# The electron affinity and band gap of films with (001) faces

This table collects the electron affinity and band gap of 15 films with (001) faces. Each value was calculated in VASP 6.6.1 with PBEsol.

| crystal | crystal structure | film | electron affinity (eV) | band gap (eV) |
|---|---|---|---|---|
| ScTaO4(001) | P2_1 | 15.4 Å | 1.26 | 3.25 |
| CsBr(001) | rock salt | 3.6 Å | 1.33 | 4.21 |
| ScAlO3(001) | Pnma | 4.9 Å | 2.82 | 3.40 |
| HfSe2(001) | P2_1/c | 12.9 Å | 4.46 | 0.90 |
| MoPbO4(001) | I4_1/a | 6.0 Å | 4.09 | 2.99 |
| SrO(001) | – | 13 Å, Sr at the surface | 1.07 | 2.57 |
| SiGe7(001) | C2/m | 8.0 Å, H-capped | 3.42 | 1.05 |
| Sc2SnS2O3(001) | – | 10 Å, S at the surface | 5.69 | 0.68 |
| SiN2(001) | Pa-3 | 11.1 Å | 2.58 | 3.29 |
| Ge(001) | diamond | 4.3 Å, H-capped | 3.24 | 2.14 |
| LiAlO2(001) | P4_12_12 | 4.7 Å | 2.60 | 3.50 |
| Si3Sn(001) | Cmcm | 8.0 Å, H-capped | 3.57 | 1.09 |
| BaSe(001) | rock salt | 13.1 Å | 2.50 | 1.75 |
| TlHgSe(001) | – | 7 Å, Tl at the surface | 3.88 | 0.41 |
| HfO2(001) | I4_1/amd | 5.2 Å | 2.01 | 3.91 |

The band gap ranges from 0.41 eV for TlHgSe(001) to 4.21 eV for CsBr(001). In general, a larger electron affinity goes with a smaller band gap, although the trend is not strict. One counterexample is LiAlO2(001), whose electron affinity of 2.60 eV is larger than that of SrO(001) (1.07 eV). Its band gap of 3.50 eV is nevertheless larger than the 2.57 eV found for SrO(001). The 3 crystals that contain selenium have a mean band gap of 1.02 eV, while the others average 2.67 eV.